The calculations used SevenNet-0 as implemented in SevenNet. They were carried out for 13 films with (110) faces that contain cobalt. The table gives the resulting surface energy and mean nearest-neighbour distance.

```
crystal        crystal structure    film  surface energy (J/m²)  mean nearest-neighbour distance (Å)
CoNiB(110)                  Fmmm   3.6 Å                  2.266                               1.9881
CoSi2(110)              fluorite   5.6 Å                  0.986                               2.2646
CoMoSi(110)         half-Heusler   5.9 Å                  1.576                               2.3147
MnFeCo2(110)                P4mm   5.1 Å                  2.048                               2.3908
TiAlCoCu(110)               P4mm   4.0 Å                  1.557                               2.4032
Al2CoCu(110)              P4/mmm   4.0 Å                  1.510                               2.4205
FeCo(110)              CsCl type  10.0 Å                  2.045                               2.4240
CoNi2Cu(110)                Pmm2   8.0 Å                  1.607                               2.4274
AlCo(110)              CsCl type  12.1 Å                  1.986                               2.4314
CdCo2Si(110)              P4/mmm   7.9 Å                  1.333                               2.4352
Al5CoNi4(110)             P4/mmm   6.0 Å                  1.346                               2.4376
Al2CoPt(110)              P4/mmm   4.2 Å                  1.648                               2.4524
ScTaMnCo(110)               P4mm   6.5 Å                  1.802                               2.5676
```

CoNiB(110) has the highest surface energy of the table, 2.266 J/m². CoSi2(110) has the lowest, 0.986 J/m². In this table, the surface energy does not follow the mean nearest-neighbour distance in any clear way.